For 11 crystals that contain potassium, the density, band gap and volume per atom given here were computed at the PBEsol level using VASP.

```
crystal           density (g/cm³)  band gap (eV)  volume per atom (Å³)
K2Au3 (Immm)                8.411            0.0                  26.4
KLaSb (Imm2)                4.772            0.0                  34.8
CsKSnF6 (P3m1)              4.262            5.4                  17.5
KPb2BiO6 (I-42m)            8.546            0.9                  14.7
K2AgAuO4 (P-1)              5.977            0.2                  15.5
KNaGa2O4 (P-1)              4.849            3.0                  11.4
KAgBr2 (Pmmn)               4.489            1.9                  28.4
K3Bi (Fm-3m)                3.465            0.3                  39.1
KAlSe2 (C2/c)               3.176            2.6                  29.3
Cs5KS6 (Amm2)               3.367            1.5                  36.8
KEuZn5Pd5 (Cmm2)            8.235            0.0                  17.6
```

The densities range from 3.176 g/cm³ for KAlSe2 to 8.546 g/cm³ for KPb2BiO6. In general, the volume per atom falls as the density rises, though not in every case. The trend does not hold for K2Au3 and KNaGa2O4. Although the density of K2Au3 is higher (8.411 g/cm³ compared with 4.849 g/cm³), its volume per atom of 26.4 Å³ is larger than the 11.4 Å³ of KNaGa2O4. The higher density of K2Au3 compared with KNaGa2O4, despite its larger volume per atom, follows from the mean atomic mass: 133.82 u for K2Au3 against 33.19 u for KNaGa2O4. As density equals mean atomic mass over volume per atom, this fully explains the result. A further exception is KLaSb compared with CsKSnF6: the density of KLaSb is higher (4.772 g/cm³ against 4.262 g/cm³), yet its volume per atom is larger (34.8 Å³ against 17.5 Å³). Although KLaSb has the larger volume per atom, it is the denser of the two because its atoms are heavier on average, with a mean atomic mass of 99.92 u against 44.97 u for CsKSnF6. Density is the mean atomic mass divided by the volume per atom, so the heavier atoms account for the difference.